# Computed distance to the site's neighbours and density of states near the Fermi level across yttrium-doped crystals

The following table gives distance to the site's neighbours and density of states near the Fermi level for each of 12 yttrium-doped crystals, as calculated at the PBEsol level in VASP.

| crystal | crystal structure | defect | mean distance to neighbours (Å) | DOS within 0.4 eV of the Fermi level (states/eV per atom) |
|---|---|---|---|---|
| La2InRu6Si3 | Pmm2 | Y-doped, cell of 24 atoms | 3.4244 | 0.849 |
| BaSi2 | P6/mmm | Y-doped, cell of 36 atoms | 3.3155 | 0.513 |
| ScAl2 | cubic Laves | Y-doped, cell of 24 atoms | 3.1948 | 0.552 |
| NbW2 | cubic Laves | Y-doped, cell of 24 atoms | 3.1582 | 0.843 |
| HfV2 | cubic Laves | Y-doped, cell of 24 atoms | 3.1528 | 1.701 |
| LiHg | CsCl type | Y-doped, cell of 32 atoms | 3.0103 | 0.342 |
| LiSc2Pt | Heusler | Y-doped, cell of 32 atoms | 2.8963 | 0.662 |
| LuCu5 | I-4m2 | Y-doped, −2% biaxial strain in the (001) plane, cell of 24 atoms | 2.8935 | 0.463 |
| AlPd | CsCl type | Y-doped, cell of 32 atoms | 2.7766 | 0.314 |
| TaSnS4 | – | Y-doped, sheet, cell of 36 atoms | 2.7051 | 0.275 |
| NbSi3C4 | P3m1 | Y-doped, cell of 32 atoms | 2.2391 | 0.204 |
| TiN | rock salt | Y-doped, cell of 32 atoms | 2.2271 | 0.385 |

When the crystals are compared pairwise, the one with the larger distance to the site's neighbours mostly has the higher density of states near the Fermi level too. An exception is found in Y-doped BaSi2 and Y-doped HfV2. The distance to the site's neighbours is 3.3155 Å for Y-doped BaSi2 and 3.1528 Å for Y-doped HfV2, so Y-doped BaSi2 has the larger distance to the site's neighbours, while its density of states near the Fermi level, 0.513 states/eV per atom, is lower than that of Y-doped HfV2, 1.701 states/eV per atom.